## Crystals that contain aluminium: calculated transverse speed of sound, elastic constant C12 and elastic constant C13

For 7 crystals that contain aluminium, we calculated the transverse speed of sound, elastic constant C12 and elastic constant C13 with PET-OMat-S+D3(BJ), using UPET. The results are collected in the table below.

```
crystal	transverse speed of sound (km/s)	C12 (GPa)	C13 (GPa)
AlInBi2 (P-4m2)	1.60	20	30.97
InAlSb2 (P3m1)	2.02	32	26.70
GaAlSb2 (R3m)	2.45	31	24.55
Al7Sb3As4 (R3m)	2.87	40	34.76
SrAlGeH (P3m1)	3.25	35	23.90
Al2AsP (P3m1)	3.69	58	38.92
AlGaPN (P3m1)	3.75	62	66.42
```

The transverse speed of sound ranges from 1.60 km/s for AlInBi2 to 3.75 km/s for AlGaPN. As a rule, though not without exceptions, the crystals with the higher transverse speeds of sound also show the higher elastic constants C12. An example that departs from the trend is GaAlSb2. Its transverse speed of sound of 2.45 km/s lies above the 2.02 km/s of InAlSb2, yet its elastic constant C12 is lower: 31 GPa against 32 GPa.